# Crystals of four elements: effective hole mass, volume per atom and effective electron mass

The table lists the effective hole mass, volume per atom and effective electron mass of 11 crystals of four elements, calculated with LDA in SIESTA.

```
crystal             hole mass (mₑ)  volume per atom (Å³)  electron mass (mₑ)
AlGa2Sb2As (P3m1)             0.08                26.198                0.05
KNaLi2Te2 (Pccm)              0.51                25.519                0.23
AlGa2InO6 (R3)                1.60                 9.954                0.25
Mg2ZnCdS4 (Pm)                0.63                21.988                0.20
Zn4TeSe2S (Cm)                0.25                22.639                0.10
LiAl2AgTe4 (I-4)              0.39                28.999                0.18
Li5GaTeN2 (P4/mmm)            0.56                15.086                0.21
HfTiAs2Br2 (Pm)               1.48                22.672                0.92
Al2Ga2InAs5 (Cm)              0.13                23.551                0.05
NaAl2AgSe4 (I-4)              1.31                24.385                0.17
ZrHfSn2O8 (I-4)               1.83                11.117                0.43
```

The volume per atom ranges from 9.954 Å³ for AlGa2InO6 up to 28.999 Å³ for LiAl2AgTe4. In general, where the effective hole mass is larger, the volume per atom is smaller. HfTiAs2Br2 and Li5GaTeN2 go the other way. HfTiAs2Br2 has the larger effective hole mass, 1.48 mₑ against 0.56 mₑ, and still its volume per atom is larger, 22.672 Å³ against 15.086 Å³.